### Calculated density of states near the Fermi level and work function for films with (11-20) faces

For 15 films with (11-20) faces, the density of states near the Fermi level and work function given here were computed at the LDA level using VASP 6.6.1. The crystal structures used here had previously been relaxed with PBEsol.

\begin{tabular}{lrrrr}
\hline
crystal & crystal structure & film & DOS within 0.2 eV of the Fermi level (states/eV per atom) & work function (eV) \\
\hline
Ba2N(11-20) & R-3m & 3.9 Å & 0.46 & 1.98 \\
TiS(11-20) & WC type & 9.7 Å & 0.95 & 3.91 \\
TiWC(11-20) & P3m1 & 7.5 Å & 0.81 & 3.95 \\
In2Bi(11-20) & P-6m2 & 8.1 Å & 0.53 & 3.95 \\
Li5In4(11-20) & P-3m1 & 9.4 Å & 0.34 & 4.05 \\
NbN(11-20) & WC type & 8.8 Å & 0.55 & 4.33 \\
TaC(11-20) & WC type & 9.1 Å & 0.55 & 4.38 \\
TiSnSe(11-20) & P3m1 & 5.0 Å & 1.03 & 4.38 \\
Al4NiRu(11-20) & R-3m & 4.0 Å & 0.71 & 4.55 \\
MoN(11-20) & WC type & 8.5 Å & 0.62 & 4.64 \\
Si3Ge2C(11-20) & P3m1 & 7.3 Å & 0.23 & 4.87 \\
Ni(11-20) & hcp & 3.7 Å & 1.83 & 4.89 \\
Mo5Ge2C3(11-20) & – & 7 Å, Ge at the surface & 0.61 & 4.91 \\
MoP(11-20) & WC type & 4.8 Å & 0.41 & 4.95 \\
PtTeSe(11-20) & P3m1 & 9.8 Å & 0.31 & 4.98 \\
\hline
\end{tabular}

The largest work function in the table belongs to PtTeSe(11-20) (4.98 eV), and the smallest to Ba2N(11-20) (1.98 eV). Within this table, knowing the density of states near the Fermi level of a crystal gives little indication of its work function.